# The lattice parameter c, volume per atom, density and Fermi velocity of crystals of space group P4/mmm that contain carbon

Each row of the table is one of 8 crystals of space group P4/mmm that contain carbon. The columns give the lattice parameter c, volume per atom, density and Fermi velocity from optB86b-vdW calculations. VASP was used for all of them.

\begin{tabular}{lrrrr}
\hline
crystal & c (Å) & volume per atom (Å³) & density (g/cm³) & mean Fermi velocity (×10⁵ m/s) \\
\hline
ZrTaC2 & 4.55 & 11.932 & 10.305 & 7.358 \\
TiTaC2 & 4.39 & 10.649 & 9.857 & 6.758 \\
TaVC2 & 4.32 & 10.201 & 10.414 & 5.136 \\
TaNbC2 & 4.48 & 11.246 & 10.995 & 8.479 \\
TaMoC2 & 4.41 & 10.745 & 11.626 & 6.755 \\
TaWC2 & 4.41 & 10.774 & 14.981 & 8.207 \\
TaCrC2 & 4.32 & 10.210 & 10.448 & 3.163 \\
HfNbC2 & 4.55 & 11.831 & 10.366 & 6.897 \\
\hline
\end{tabular}

The lattice parameter c and the volume per atom tend to go together. A larger lattice parameter c mostly comes with a larger volume per atom.